The density of states near the Fermi level, density and mean nearest-neighbour distance of 12 crystals that contain lithium appear in the table that follows. They come from calculations with PBE, carried out in GPAW. The mean atomic mass is not a result of the calculations. It follows directly from the chemical formula.

| crystal | structure | DOS within 0.2 eV of the Fermi level (states/eV per atom) | density (g/cm³) | mean nearest-neighbour distance (Å) | mean atomic mass (u) |
|---|---|---|---|---|---|
| K2LiFeH6 | P4/mmm | 0.5 | 2.055 | 1.947 | 14.7 |
| Li2Mg | Cmcm | 0.5 | 1.034 | 2.939 | 12.7 |
| Li2NiAg4Pt | R-3m | 0.4 | 9.311 | 2.661 | 87.4 |
| Li3Au5 | P3m1 | 0.3 | 12.030 | 2.756 | 125.7 |
| LiTiO2 | I4_1/amd | 0.3 | 4.057 | 2.042 | 21.7 |
| Li4Zn2SnPb | R-3m | 0.3 | 5.656 | 2.805 | 60.6 |
| LiCu2 | I4/mmm | 0.3 | 5.876 | 2.532 | 44.7 |
| LiCu5 | P6/mmm | 0.3 | 6.344 | 2.524 | 54.1 |
| Li2Cd4AgAu | R3m | 0.3 | 8.492 | 2.855 | 96.0 |
| LiAg2Sn | Heusler | 0.2 | 7.596 | 2.894 | 85.3 |
| Li2Pt | P6/mmm | 0.2 | 8.408 | 2.517 | 69.7 |
| Li3Ga2 | R-3m | 0.2 | 3.438 | 2.685 | 32.1 |

As a general tendency, where the mean atomic mass is higher, the density is higher too. Compare Li4Zn2SnPb with LiCu2: Li4Zn2SnPb has the higher mean atomic mass, 60.6 u as against 44.7 u, and yet its density (5.656 g/cm³) is lower than that of LiCu2 (5.876 g/cm³). Although the atoms of Li4Zn2SnPb are heavier, it is the less dense of the two because they take up more room: 17.8 Å³ per atom against 12.6 Å³ for LiCu2. Since density is the mean atomic mass divided by the volume per atom, this accounts for the difference entirely. Of all the crystals listed, Li3Au5 has the highest density (12.030 g/cm³) and Li2Mg the lowest (1.034 g/cm³).

Whether all of these crystals can actually be made is not something these calculations reveal, and some have so far existed only on paper.